The following table summarizes the formation energies of 11 crystals that contain tellurium, as calculated with CP2K 2026.2 at the PBE level. No calculation is involved in the mean atomic mass, which is fixed by the formula of each compound.

| crystal | structure | formation energy (eV/atom) | mean atomic mass (u) |
|---|---|---|---|
| Na4MgTe2Cl2 | I4/mmm | −1.200 | 49 |
| Li2Pd3TeO8 | R-3m | −0.754 | 42 |
| HfReTe2S2 | Imm2 | −0.699 | 114 |
| CsLiTe2 | P6_3/mmc | −0.670 | 99 |
| Ta2NbTe6 | Cm | −0.372 | 136 |
| MnCdTe2 | Pmn2_1 | −0.338 | 106 |
| RuTeSe | Pmn2_1 | −0.275 | 103 |
| ZnSn4Te4Se | I4mm | −0.257 | 113 |
| LiPTe2 | R3m | −0.245 | 73 |
| TiTe | zinc blende | −0.184 | 88 |
| Pt3TeO6 | R3 | −0.157 | 81 |

The formation energy ranges from −1.200 eV/atom for Na4MgTe2Cl2 to −0.157 eV/atom for Pt3TeO6. When the formation energy is compared with the mean atomic mass, no clear pattern emerges. Nearly the same mean atomic mass is calculated for HfReTe2S2 (114 u) and ZnSn4Te4Se (113 u), while the values of the formation energy, −0.699 eV/atom and −0.257 eV/atom, are clearly different.